A comparison of longitudinal speed of sound, shear modulus, elastic constant C12 and Poisson's ratio among crystals of space group P4/mmm

Here we give the longitudinal speed of sound, shear modulus, elastic constant C12 and Poisson's ratio for 14 crystals of space group P4/mmm. These are calculated values, obtained with SevenNet-0 in SevenNet.

| crystal | longitudinal speed of sound (km/s) | shear modulus (GPa) | C12 (GPa) | Poisson's ratio |
|---|---|---|---|---|
| TiNbN2 | 7.905 | 96.4 | 329.61 | 0.352 |
| TaVC2 | 6.726 | 106.0 | 308.23 | 0.354 |
| NbMo3 | 5.500 | 39.0 | 226.59 | 0.422 |
| BeNiPt2 | 4.600 | 50.5 | 226.07 | 0.405 |
| Al2CuIrRu2 | 5.108 | 48.6 | 184.63 | 0.391 |
| BaCaHf2O6 | 6.226 | 89.1 | 90.60 | 0.271 |
| BaSn2PbO6 | 5.617 | 78.0 | 88.59 | 0.269 |
| InAg2Ge | 2.999 | 2.4 | 71.30 | 0.483 |
| CaCuSe2 | 3.654 | 9.8 | 62.55 | 0.407 |
| CdPbSe2 | 3.368 | 23.8 | 46.57 | 0.299 |
| SnPb3Te3Se | 3.018 | 20.9 | 40.96 | 0.276 |
| Cd2TeSe | 3.438 | 19.5 | 40.59 | 0.339 |
| Ca2MgAsN | 6.168 | 39.9 | 37.05 | 0.265 |
| NaInS | 2.968 | 9.1 | 17.14 | 0.277 |

Of all the crystals in the table, TiNbN2 has the highest elastic constant C12 (329.61 GPa) and NaInS has the lowest elastic constant C12 (17.14 GPa). Crystals with a higher shear modulus tend to have a higher elastic constant C12 as well, though not without exceptions. Compare Ca2MgAsN and InAg2Ge. The shear modulus of Ca2MgAsN (39.9 GPa) is higher than that of InAg2Ge (2.4 GPa), but the elastic constant C12 of Ca2MgAsN (37.05 GPa) is lower than that of InAg2Ge (71.30 GPa). The 4 crystals that contain selenium have a mean elastic constant C12 of 47.67 GPa, compared with 157.98 GPa for the rest.